# Calculated volume per atom and density of crystals of space group P3

Listed in the table are the volume per atom and density of 6 crystals of space group P3, computed with PBE using the VASP code. Do not mistake the mean atomic mass for a computed property, because it comes straight from the formula of each crystal.

```
crystal   volume per atom (Å³)  density (g/cm³)  mean atomic mass (u)
Li3H2                    10.39            0.730                     5
Be7Te                    11.55            3.427                    24
ZnBe4Te                  14.70            4.312                    38
Zn5Cd2Te                 22.38            6.300                    85
P3N                      28.50            1.558                    27
SbP3                     45.66            1.952                    54
```

Crystals with a higher mean atomic mass tend to have a larger volume per atom as well, although the trend is not strict. One exception is worth pointing out: ZnBe4Te has a higher mean atomic mass than P3N (38 u against 27 u), but its volume per atom is smaller, 14.70 Å³ compared with 28.50 Å³.